Crystals of space group Imm2: density and volume per atom

GPAW calculations at the PBE level provide the density and volume per atom listed here for 9 crystals of space group Imm2.

| crystal | density (g/cm³) | volume per atom (Å³) |
|---|---|---|
| Ga2WB2 | 8.908 | 12.9 |
| In2Te3 | 5.374 | 37.8 |
| In5Sb2As2P | 5.309 | 31.2 |
| AlGa4As5 | 4.726 | 23.9 |
| BeCd2SeS2 | 4.608 | 22.6 |
| Si4Ge3SnC2 | 4.416 | 17.8 |
| Ge2N2O | 4.386 | 14.3 |
| LiInCuS3 | 4.045 | 19.3 |
| Mg4CdTe4S | 3.874 | 32.2 |

In these data, density and volume per atom do not appear to be related in any clear way. Dividing the mean atomic mass in u by the volume per atom in Å³ and multiplying by 1.6605 yields the density in g/cm³. A mean density of 4.176 g/cm³ is found for the 3 crystals that contain sulfur, against 5.520 g/cm³ for the others. Density ranges from 3.874 g/cm³ for Mg4CdTe4S to 8.908 g/cm³ for Ga2WB2.